Below you will find 17 crystals that contain selenium, each with its effective hole mass and minimum direct gap. These numbers were calculated, not measured: the method is LDA, and the program is GPAW. Keep in mind that the structures were first relaxed with r2SCAN+D3(BJ), and only then were the values calculated with another method.

| crystal | structure | hole mass (mₑ) | minimum direct gap (eV) |
|---|---|---|---|
| Ga2SeS | C2/m | 0.294 | 1.0 |
| Mo2TeSeS2 | P3m1 | 1.057 | 1.2 |
| GaIn3Se3S | Pm | 0.145 | 0.3 |
| Bi2Se2ICl | Pmn2_1 | 0.759 | 1.5 |
| In3Se2S | Cm | 0.146 | 0.4 |
| Sn2Se3S | P-3m1 | 0.540 | 0.9 |
| MoSe2 | R3m | 0.944 | 1.5 |
| Pt2SnSe4S2 | C2 | 0.632 | 0.7 |
| WTeSe | P6_3mc | 1.012 | 1.3 |
| Hf3Se5S | R3 | 0.251 | 1.2 |
| LiNbSe2O7 | Cmcm | 1.036 | 2.4 |
| GaSe | R3m | 0.210 | 0.7 |
| HfSn2SeS5 | P3m1 | 0.536 | 1.1 |
| HfSeS | P2/m | 0.250 | 0.6 |
| Sb4Se3S3 | Pm | 1.056 | 0.9 |
| ZrHf2Se4S2 | Cm | 0.284 | 1.2 |
| Ga4TeSe3 | P2/m | 0.185 | 0.5 |

Of all the crystals in the table, Mo2TeSeS2 has the largest effective hole mass, 1.057 mₑ, and GaIn3Se3S has the smallest, 0.145 mₑ. As a general tendency, the minimum direct gap is larger where the effective hole mass is larger. Here is one case that does not fit: the effective hole mass is 0.632 mₑ for Pt2SnSe4S2 and 0.251 mₑ for Hf3Se5S, while the minimum direct gap is 0.7 eV for Pt2SnSe4S2 and 1.2 eV for Hf3Se5S, so Pt2SnSe4S2 has the smaller minimum direct gap of the two. A further exception shows up when we compare Sb4Se3S3 with ZrHf2Se4S2. Even though Sb4Se3S3 has the larger effective hole mass of the two (1.056 mₑ versus 0.284 mₑ), the minimum direct gap of Sb4Se3S3 is smaller, with 0.9 eV while ZrHf2Se4S2 reaches 1.2 eV. LiNbSe2O7 and Sb4Se3S3 are close in effective hole mass, 1.036 mₑ against 1.056 mₑ, yet they differ clearly in minimum direct gap, 2.4 eV against 0.9 eV. On average, the effective hole mass is 0.208 mₑ for the 4 crystals that contain gallium and 0.654 mₑ for the remaining ones.

A word of caution: whether all of these crystals can be made is not something these calculations can show. Some of them are only on paper.